### Density of states near the Fermi level and lattice parameter a for a set of crystals of space group P-6m2 that contain nitrogen

Calculations with rSCAN, carried out in VASP 6.6.1, yielded the density of states near the Fermi level and lattice parameter a of the 7 crystals of space group P-6m2 that contain nitrogen shown in the table.

| crystal | DOS within 0.2 eV of the Fermi level (states/eV per atom) | a (Å) |
|---|---|---|
| HfVN2 | 0.44 | 2.9494 |
| HfNbN2 | 0.33 | 3.0320 |
| Nb4VC2N3 | 0.49 | 2.9716 |
| W2MoN3 | 0.54 | 2.8568 |
| La2VMoN4 | 0.38 | 3.0907 |
| TiNb4C2N3 | 0.48 | 3.0019 |
| HfTaN2 | 0.32 | 3.0238 |

A general tendency is observed for the lattice parameter a to fall as the density of states near the Fermi level rises. The tendency is not followed by La2VMoN4 and HfTaN2. Although the density of states near the Fermi level of La2VMoN4 is higher (0.38 states/eV per atom against 0.32 states/eV per atom), its lattice parameter a is larger than that of HfTaN2 (3.0907 Å against 3.0238 Å). No steady trend in the lattice parameter a is seen along the series HfVN2 2.9494 Å, HfNbN2 3.0320 Å, HfTaN2 3.0238 Å, in which a single element moves down its group.